**Calculated density, mean nearest-neighbour distance and Fermi velocity for crystals that contain molybdenum**

This table gives calculated density, mean nearest-neighbour distance and Fermi velocity for 16 crystals that contain molybdenum. All values come from PBEsol calculations that we run in GPAW 26.7.0.

| crystal | structure | density (g/cm³) | mean nearest-neighbour distance (Å) | mean Fermi velocity (×10⁵ m/s) |
|---|---|---|---|---|
| TaNbMo2 | Heusler | 11.9 | 2.766 | 7.956 |
| PtMo | WC type | 16.1 | 2.757 | 5.664 |
| Ta2OsMo | Heusler | 16.9 | 2.747 | 5.254 |
| TaNbMo2 | Imm2 | 11.8 | 2.735 | 6.485 |
| RuMo | P4/mmm | 11.4 | 2.717 | 6.194 |
| AgIrRuMo | P3m1 | 14.0 | 2.665 | 4.732 |
| Mo3Si | Fm-3m | 9.1 | 2.659 | 4.603 |
| TiVIrMo | F-43m | 11.3 | 2.641 | 3.202 |
| NiWMo2 | Cmm2 | 12.7 | 2.560 | 4.634 |
| CuMo | P4/nmm | 9.7 | 2.553 | 4.101 |
| PdMoSi | half-Heusler | 7.6 | 2.536 | 2.037 |
| MoAs | I4_1md | 8.9 | 2.536 | 3.435 |
| Al2CoMo | P4/mmm | 6.6 | 2.512 | 3.922 |
| WMoSi2 | P-3m1 | 9.5 | 2.503 | 3.392 |
| MoP | WC type | 7.4 | 2.440 | 6.223 |
| TaMoCO | P3m1 | 11.8 | 2.167 | 3.836 |

As a rule, the table shows a higher density for crystals whose mean nearest-neighbour distance is larger. The trend breaks for Mo3Si and TaMoCO. Although the mean nearest-neighbour distance of Mo3Si is larger (2.659 Å, compared with 2.167 Å for TaMoCO), the density of Mo3Si is lower (9.1 g/cm³, compared with 11.8 g/cm³). RuMo and NiWMo2 also break the trend. The mean nearest-neighbour distance of RuMo is larger (2.717 Å versus 2.560 Å), yet RuMo has a lower density, 11.4 g/cm³ against 12.7 g/cm³. Ta2OsMo has the highest density in the table (16.9 g/cm³), and Al2CoMo has the lowest density (6.6 g/cm³).